Density, minimum direct gap and transverse speed of sound for a set of crystals that contain zinc

The following values of density, minimum direct gap and transverse speed of sound were calculated for 9 crystals that contain zinc with PBE+D3(BJ), using CP2K.

| crystal | structure | density (g/cm³) | minimum direct gap (eV) | transverse speed of sound (km/s) |
|---|---|---|---|---|
| Mg4ZnO5 | I4/m | 4.2 | 3.6 | 5.2 |
| ZnSe | wurtzite | 5.2 | 1.3 | 2.3 |
| ZnHgS2 | R3m | 6.0 | 0.4 | 1.9 |
| ZnS | wurtzite | 4.1 | 2.2 | 2.8 |
| ZnO | rock salt | 6.8 | 2.1 | 3.1 |
| ZnTe | wurtzite | 5.6 | 1.2 | 2.0 |
| ZnO | zinc blende | 5.6 | 0.7 | 2.6 |
| LiZnAs | half-Heusler | 4.8 | 0.7 | 3.1 |
| ZnHgS2 | P6_3mc | 6.0 | 0.4 | 1.8 |

The transverse speed of sound ranges from 1.8 km/s for ZnHgS2 (P6_3mc) to 5.2 km/s for Mg4ZnO5. The transverse speed of sound is mostly higher where the minimum direct gap is larger, though not in every case. The tendency does not hold for ZnSe and LiZnAs. The minimum direct gap of ZnSe is larger, 1.3 eV against 0.7 eV, but its transverse speed of sound, 2.3 km/s, is lower than that of LiZnAs, 3.1 km/s. In the series ZnS 2.8 km/s, ZnSe 2.3 km/s, ZnTe 2.0 km/s, one element is replaced by the next one down its group, and the transverse speed of sound falls at each step. For the 3 crystals that contain oxygen, the mean transverse speed of sound is 3.6 km/s. For the remaining crystals it is 2.3 km/s.